Calculated Poisson's ratio and maximum zone-centre phonon frequency without LO shift for a set of crystals that contain niobium

The Poisson's ratio and maximum zone-centre phonon frequency without LO shift shown below for 15 crystals that contain niobium were calculated with PET-OMAD-S, with every run done in UPET 0.3.1.

| crystal | Poisson's ratio | max. phonon at Γ, no LO shift (cm⁻¹) |
|---|---|---|
| TaNbW2O8 (Cmm2) | 0.31 | 799 |
| TaNbC2 (Pm) | 0.30 | 754 |
| NbMo2CN2 (P3m1) | 0.27 | 680 |
| NbWC (Pmn2_1) | 0.29 | 673 |
| TaNbN2 (P3m1) | 0.32 | 623 |
| TiNb2N3 (P-3m1) | 0.30 | 592 |
| NbC (rock salt) | 0.28 | 517 |
| NbV4Si3 (I4/mcm) | 0.27 | 511 |
| Nb3Cu2TeS6 (Amm2) | 0.31 | 454 |
| TaNbP2 (Pc) | 0.27 | 397 |
| Nb6AsP5 (Imm2) | 0.28 | 391 |
| TaNbP2 (Imm2) | 0.26 | 381 |
| NbAl12 (Im-3) | 0.33 | 336 |
| Nb3Ag (P2/m) | 0.37 | 201 |
| ZrNb2 (Fmmm) | 0.42 | 184 |

The Poisson's ratio and the maximum zone-centre phonon frequency without LO shift appear to vary independently here.